## Crystals of space group Fmm2 compared by lattice parameter c and density of states near the Fermi level

For 6 crystals of space group Fmm2, the following table gives the lattice parameter c and density of states near the Fermi level. All values were calculated with BEEF-vdW, using VASP.

| crystal | c (Å) | DOS within 0.2 eV of the Fermi level (states/eV per atom) |
|---|---|---|
| HfTa3Si2 | 8.8048 | 0.576 |
| ZrTa3Si2 | 8.8219 | 0.598 |
| TiTa3Si2 | 8.7131 | 0.627 |
| Ta3NbSi2 | 8.7625 | 0.599 |
| AlCu2Sn3 | 9.4533 | 0.399 |
| ZnCu2PbSe2S2 | 11.3857 | 0.413 |

No crystal in the table exceeds TiTa3Si2 in density of states near the Fermi level, which reaches 0.627 states/eV per atom there, and none falls below AlCu2Sn3, at 0.399 states/eV per atom. On the whole, the density of states near the Fermi level is lower where the lattice parameter c is larger, though the tendency is not without exceptions. Not every pair fits, however. For ZrTa3Si2 and HfTa3Si2 the lattice parameter c is 8.8219 Å and 8.8048 Å, and the density of states near the Fermi level is 0.598 states/eV per atom and 0.576 states/eV per atom, so the larger lattice parameter c here goes with the higher density of states near the Fermi level. In the series TiTa3Si2 0.627 states/eV per atom, ZrTa3Si2 0.598 states/eV per atom, HfTa3Si2 0.576 states/eV per atom, only one element changes, moving down its group, and the density of states near the Fermi level falls at each step.